**Table of shear modulus and volume per atom for crystals of space group Cm**

The following table gives the shear modulus and volume per atom for 11 crystals of space group Cm. The values are results of MACE-MPA-0+D3(BJ) calculations run in MACE 0.3.16.

| crystal | shear modulus (GPa) | volume per atom (Å³) |
|---|---|---|
| Mg3Cd3Te5Se | 11.47 | 33.0 |
| GeSnBi4Te8 | 16.52 | 32.6 |
| AlGa4InSb6 | 24.01 | 29.7 |
| Ga3InTe2SeS | 14.17 | 27.9 |
| Zn3In3AsP2Te3 | 22.04 | 27.5 |
| Al2InSbAs2 | 26.80 | 26.3 |
| GaIn3S4 | 21.27 | 25.9 |
| Bi5SbS9 | 16.83 | 25.5 |
| YGaInN3 | 41.26 | 14.8 |
| ZrHf5N6O3 | 83.26 | 11.8 |
| ScAl3O6 | 65.34 | 10.1 |

As a rule, though not without exceptions, a higher shear modulus is accompanied by a smaller volume per atom. The trend does not hold for all pairs. The shear modulus of AlGa4InSb6 is higher than that of Bi5SbS9 (24.01 GPa against 16.83 GPa), but its volume per atom is larger (29.7 Å³ against 25.5 Å³). Taken as a group, the 4 crystals that contain tellurium have a mean shear modulus of 16.05 GPa, against 39.82 GPa for the rest of the table. The results say nothing about whether every crystal listed can be produced. Some of them are known only from calculations.